Calculated maximum atomic spin moment and mean nearest-neighbour distance for crystals of space group Pmm2

Listed here are 11 crystals of space group Pmm2 with their maximum atomic spin moment and mean nearest-neighbour distance, as calculated with PBE in SIESTA 5.4.2.

| crystal | max. spin moment of an atom (μB) | mean nearest-neighbour distance (Å) |
|---|---|---|
| CoNiCu2 | 1.66 | 2.488 |
| CoNi2Cu2Rh | 1.75 | 2.498 |
| ScTiSb2O6 | 0.25 | 1.993 |
| TiFeSb2O6 | 3.64 | 1.953 |
| BaVSO2 | 0.89 | 2.155 |
| FeCoPd | 3.04 | 2.516 |
| Ni2PdPt | 0.84 | 2.600 |
| CoNi2Pt | 1.89 | 2.538 |
| Co5CuSn2 | 1.30 | 2.540 |
| Fe2Ni3Pt3 | 3.19 | 2.535 |
| Co3Ir | 1.79 | 2.531 |

Sorting the crystals by maximum atomic spin moment brings no clear order into their mean nearest-neighbour distance. A mean maximum atomic spin moment of 3.29 μB for the 3 crystals that contain iron stands against a mean of 1.30 μB for all others. Of the crystals listed, TiFeSb2O6 has the largest maximum atomic spin moment, 3.64 μB, and ScTiSb2O6 the smallest, 0.25 μB.